## Calculated minimum direct gap, electron affinity and ionisation energy of films that contain oxygen

Calculations with AM05 in SIESTA supply the minimum direct gap, electron affinity and ionisation energy of the 10 films that contain oxygen shown below. Structural relaxation preceded these calculations and was carried out with r2SCAN.

```
crystal        crystal structure    film  minimum direct gap (eV)  electron affinity (eV)  ionisation energy (eV)
WO3(11-20)                P6/mmm  12.4 Å                      1.0                    6.27                    6.83
GeSnO4(100)                I-4m2   7.8 Å                      1.8                    5.01                    6.47
SiO2(001)                   C2/c  10.3 Å                      1.9                    4.71                    6.65
TiGeO4(001)               P2_1/c   9.8 Å                      1.9                    4.63                    6.49
Zn3SO2(110)               Cmc2_1  10.2 Å                      2.0                    4.38                    6.29
SiGeO4(001)               P2_1/c   9.4 Å                      2.6                    4.32                    6.88
Ta2O5(010)                  Pmmn   6.5 Å                      2.8                    3.67                    5.42
LiNbO3(11-20)                R3c  10.3 Å                      3.1                    3.66                    6.77
ZrTiO4(010)               P2_1/m   5.8 Å                      4.0                    3.33                    7.31
Ba2YNbO6(110)              Fm-3m   8.9 Å                      2.4                    2.61                    5.00
```

A tendency is apparent: the minimum direct gap is mostly smaller in those crystals where the electron affinity is larger. An exception is found in Ta2O5(010) and Ba2YNbO6(110). The electron affinity of Ta2O5(010) is larger (3.67 eV against 2.61 eV), but its minimum direct gap, at 2.8 eV, is larger than that of Ba2YNbO6(110), at 2.4 eV. Of the crystals in the table, ZrTiO4(010) has the largest minimum direct gap, at 4.0 eV, and WO3(11-20) the smallest, at 1.0 eV.